For 12 crystals of space group Amm2, the band gap, density and mean nearest-neighbour distance were calculated with AM05 using SIESTA 5.4.2. The results are given in the table below. The mean atomic mass was not calculated but followed directly from the formula of each crystal. The band gaps from AM05 are typically lower than those found by measurement. The calculations say nothing about whether each of these crystals can be prepared. Some have only been proposed in theory.

```
crystal,band gap (eV),mean atomic mass (u),density (g/cm³),mean nearest-neighbour distance (Å)
RbAgB2F8,3.93,30.58,3.158,1.6286
ZrTi3O8,2.91,30.23,4.466,1.8865
Li2NbBiO6,0.00,41.18,4.437,1.9421
BaTi2PbO6,2.24,53.63,7.051,2.0401
ZrHf3O8,4.29,62.89,9.496,2.0610
TaPb2SbO6,0.55,81.31,8.366,2.0657
KNbO3,1.80,36.00,4.636,2.0831
BaSrZr2O6,3.12,50.34,5.802,2.2105
ZrHf3N2,0.00,109.12,11.875,2.2178
ZnCd3Se4,0.76,89.81,5.593,2.5410
In4AsP3,0.35,78.39,4.882,2.5755
SnPbSbCl,0.00,120.78,6.678,3.0173
```

When the crystals were compared pairwise, the one with the larger mean nearest-neighbour distance usually also had the higher mean atomic mass. An exception was KNbO3, whose mean nearest-neighbour distance of 2.0831 Å exceeded the 2.0401 Å of BaTi2PbO6, while its mean atomic mass of 36.00 u was lower than the 53.63 u of BaTi2PbO6. With 2.2105 Å and 2.2178 Å, BaSrZr2O6 and ZrHf3N2 hardly differed in mean nearest-neighbour distance. Their mean atomic mass, however, was 50.34 u and 109.12 u.